## Crystals of space group C2/c: calculated formation energy and maximum atomic spin moment

The following table gives the formation energy and maximum atomic spin moment for 13 crystals of space group C2/c. These values come from PBE+U calculations carried out in VASP.

```
crystal	formation energy (eV/atom)	max. spin moment of an atom (μB)
NaV2PbF9	-3.09	1.9
SrVSiO5	-3.09	1.0
Sr3ScMnO6	-3.09	3.8
K2VOF5	-2.98	0.0
EuAl2Ga2O7	-2.95	6.7
Mn2FeF9	-2.74	4.5
Ba2FeO3	-2.47	3.6
NbNiO2F2	-2.45	1.0
Tl2FeF5	-2.40	4.4
BaCr2Ga2O7	-2.32	2.9
MnSbO2F2	-2.31	3.9
MnBiO2F2	-2.29	3.9
CrAgPd2O4	-0.98	1.9
```

Across these crystals, the maximum atomic spin moment does not follow the formation energy in any clear way.